# Maximum atomic spin moment and distance to the site's neighbours of point defects in crystals that contain chlorine

The maximum atomic spin moment and distance to the site's neighbours shown here for 12 point defects in crystals that contain chlorine were obtained by calculation, with PBEsol as the method and VASP as the program.

```
crystal      crystal structure                      defect  max. spin moment of an atom (μB)  mean distance to neighbours (Å)
Li5NCl2                   R-3m   C-doped, cell of 32 atoms                              0.32                             2.13
BaCl2                 fluorite   Y-doped, cell of 24 atoms                              0.57                             2.92
CdCl2                        –               25% Sb, sheet                              0.36                             2.86
CsNiCl3               P6_3/mmc                      25% Cu                              1.43                             2.44
Li6CoCl8                 Fm-3m  Zn-doped, cell of 30 atoms                              2.19                             2.45
CrH12IN4Cl2               C2/m  Se-doped, cell of 40 atoms                              2.84                             2.32
Cs2MnCl4                I4/mmm  Sb-doped, cell of 28 atoms                              4.36                             2.74
PbCl2                     Pnma  In-doped, cell of 24 atoms                              0.39                             2.88
K2BrCl                    R-3m   S-doped, cell of 28 atoms                              0.49                             3.21
Cs2YAgCl6                Fm-3m  Se-doped, cell of 30 atoms                              0.43                             2.64
LaB2ClO4                   P-1  Ge-doped, cell of 32 atoms                              0.32                             1.81
VClO                         –                25% S, sheet                              1.76                             2.20
```

We see no systematic link between the maximum atomic spin moment and the distance to the site's neighbours among these crystals.